Here you will find 7 sheets that contain hafnium, each with its band gap and effective hole mass. None of these values are measured. They come from r2SCAN calculations run in VASP 6.6.1. Before these calculations, all structures had been relaxed with PBE+D3(BJ).

| crystal | form | band gap (eV) | hole mass (mₑ) |
|---|---|---|---|
| Zr2Hf2Se3S5 | 2 layers | 0.9 | 0.222 |
| HfSeS | 3 layers | 0.9 | 0.233 |
| Hf3Se2S4 | single layer | 1.2 | 0.234 |
| HfS2 | 2 layers | 1.5 | 0.276 |
| HfSn2S6 | single layer | 1.4 | 0.396 |
| Hf2TiSnS8 | 2 layers | 0.8 | 0.434 |
| HfIN | 2 layers | 1.2 | 0.439 |

Of the crystals listed, HfIN has the largest effective hole mass (0.439 mₑ) and Zr2Hf2Se3S5 the smallest (0.222 mₑ). Sorting by band gap does not put the crystals in any recognisable order of effective hole mass. If you separate the 3 crystals that contain selenium from the others, their mean effective hole mass is 0.230 mₑ, against 0.386 mₑ for the remainder.